For 6 crystals of space group Pm-3m that contain oxygen, the formation energy, Poisson's ratio, Grüneisen parameter and density were calculated with PBEsol, using Quantum ESPRESSO 7.5, and are given below.

| crystal | formation energy (eV/atom) | Poisson's ratio | Grüneisen parameter at 300 K | density (g/cm³) |
|---|---|---|---|---|
| NbO | −2.13 | 0.246 | 1.4 | 7.37 |
| Sc3GaO | −1.63 | 0.231 | 1.6 | 4.61 |
| Sc3InO | −1.59 | 0.232 | 1.6 | 5.21 |
| Ba3PbO | −1.44 | 0.226 | 1.6 | 6.58 |
| CaMg3O4 | −2.73 | 0.203 | 1.8 | 3.45 |
| SrCd3O4 | −1.48 | 0.307 | 2.3 | 7.30 |

Crystals with a higher density mostly had a higher Poisson's ratio as well. One counterexample was NbO, whose density of 7.37 g/cm³ was higher than that of SrCd3O4, at 7.30 g/cm³. Its Poisson's ratio, 0.246, was nevertheless lower than the 0.307 found for SrCd3O4. For NbO the density was 7.37 g/cm³ and the Poisson's ratio 0.246. For SrCd3O4 the density was almost the same, 7.30 g/cm³, while the Poisson's ratio was clearly different, 0.307.